Results for the density of states near the Fermi level, formation energy and maximum zone-centre phonon frequency without LO shift of crystals of space group I4/mmm that contain arsenic

We calculated the density of states near the Fermi level, formation energy and maximum zone-centre phonon frequency without LO shift of 7 crystals of space group I4/mmm that contain arsenic with r2SCAN, using the unnamed code, and collected the results in the table below.

```
crystal   DOS within 0.2 eV of the Fermi level (states/eV per atom)  formation energy (eV/atom)  max. phonon at Γ, no LO shift (cm⁻¹)
LaPd2As2                                                       0.30                      -1.001                                 229.1
SrRu2As2                                                       0.33                      -0.777                                 279.3
BaRu2As2                                                       0.34                      -0.820                                 278.5
BaCu2As2                                                       0.47                      -0.620                                 192.4
LaRu2As2                                                       0.49                      -0.871                                 276.8
BaFe2As2                                                       0.61                      -0.435                                 319.1
WAs2                                                           0.69                       0.265                                 196.6
```

Crystals with a higher density of states near the Fermi level mostly showed a higher formation energy as well. The comparison of LaRu2As2 with SrRu2As2 ran counter to this: a density of states near the Fermi level of 0.49 states/eV per atom against 0.33 states/eV per atom came with a formation energy of -0.871 eV/atom against -0.777 eV/atom, so the formation energy of LaRu2As2 was lower. For the 3 crystals that contain ruthenium, the mean formation energy came to -0.823 eV/atom. For the remaining crystals it came to -0.448 eV/atom.